Work function and mean nearest-neighbour distance in a set of films with (11-20) faces

Calculations with PBE in GPAW 26.7.0 provide the work function and mean nearest-neighbour distance of 9 films with (11-20) faces, which are given in the table below.

| crystal | crystal structure | film | work function (eV) | mean nearest-neighbour distance (Å) |
|---|---|---|---|---|
| WMoC(11-20) | R3m | 4.5 Å | 3.991 | 2.022 |
| NbN(11-20) | WC type | 4.4 Å | 3.798 | 2.112 |
| ZrBeSi(11-20) | P6_3/mmc | 3.7 Å | 4.187 | 2.349 |
| CoAgAs4(11-20) | R-3m | 4.2 Å | 4.761 | 2.403 |
| Ga3CoCu(11-20) | P3m1 | 4.1 Å | 4.441 | 2.456 |
| Ti2PBr(11-20) | P-6m2 | 10.1 Å | 3.569 | 2.494 |
| TaCu(11-20) | WC type | 7.0 Å | 3.760 | 2.607 |
| Al(11-20) | hcp | 10.0 Å | 4.073 | 2.770 |
| Bi(11-20) | – | 9 Å, Bi at the surface | 4.071 | 3.065 |

Of the crystals listed, CoAgAs4(11-20) has the largest work function, 4.761 eV, and Ti2PBr(11-20) the smallest, 3.569 eV. Sorting the crystals by work function gives no recognizable order in the mean nearest-neighbour distance. NbN(11-20) (work function 3.798 eV, mean nearest-neighbour distance 2.112 Å) and TaCu(11-20) (work function 3.760 eV, mean nearest-neighbour distance 2.607 Å) agree closely in the first property and differ clearly in the second.